The table below lists the calculated net spin moment per atom, lattice parameter a and band gap on the k-point mesh of 6 crystals of space group Fm-3m that contain oxygen, obtained with PBE+U in VASP 6.6.1. A gap below 0.1 eV counts as zero. Unlike the other columns, the mean atomic mass comes from the chemical formula, not from the calculations.

| crystal | net moment per atom (μB) | a (Å) | mean atomic mass (u) | gap on the k-point mesh (eV) |
|---|---|---|---|---|
| Ti3MnO4F6 | 0.00 | 10.32 | 26.89 | 2.64 |
| Sr2GdSbO6 | 0.70 | 8.46 | 55.02 | 3.35 |
| Eu2ZrHfO6 | 1.40 | 8.31 | 66.96 | 2.13 |
| Ba2MnReO6 | 0.40 | 8.26 | 61.18 | 0.00 |
| Ba2VGaO6 | 0.00 | 7.98 | 49.13 | 1.66 |
| Ca2HfMnO6 | 0.00 | 7.86 | 40.96 | 2.31 |

Next, set mean atomic mass against net spin moment per atom. On the whole, the crystals with a higher mean atomic mass are those with a larger net spin moment per atom. Ba2MnReO6 runs against this trend. Its mean atomic mass is higher than that of Sr2GdSbO6 (61.18 u against 55.02 u), yet its net spin moment per atom is smaller (0.40 μB against 0.70 μB).